### Table of mean nearest-neighbour distance and surface energy for films that contain nitrogen

Below are the mean nearest-neighbour distance and surface energy of 9 films that contain nitrogen, all computed with PET-MAD-S 1.6 using UPET.

\begin{tabular}{lrrrr}
\hline
crystal & crystal structure & film & mean nearest-neighbour distance (Å) & surface energy (J/m²) \\
\hline
ZrTi2N3(10-10) & P-3m1 & 8.0 Å & 2.033 & 2.8 \\
Ta5NbN6(10-10) & P-62m & 13.5 Å & 2.052 & 3.2 \\
Li3N(10-10) & P6/mmm & 12.5 Å & 2.007 & 0.5 \\
HfTiCN(11-20) & R3m & 6.3 Å & 2.028 & 3.4 \\
Li2SnN2(11-20) & P-3m1 & 6.5 Å & 2.032 & 1.5 \\
ZrMoN2(11-20) & P-6m2 & 9.0 Å & 2.112 & 1.7 \\
ZrN(001) & rock salt & 6.8 Å & 2.236 & 1.4 \\
TiWCN(11-20) & P3m1 & 8.6 Å & 2.084 & 3.4 \\
Si2GeN4(010) & P2\_1/m & 4.4 Å & 1.690 & 2.8 \\
\hline
\end{tabular}

The largest mean nearest-neighbour distance belongs to ZrN(001) at 2.236 Å, the smallest mean nearest-neighbour distance to Si2GeN4(010) at 1.690 Å. There is no clear link between surface energy and mean nearest-neighbour distance here.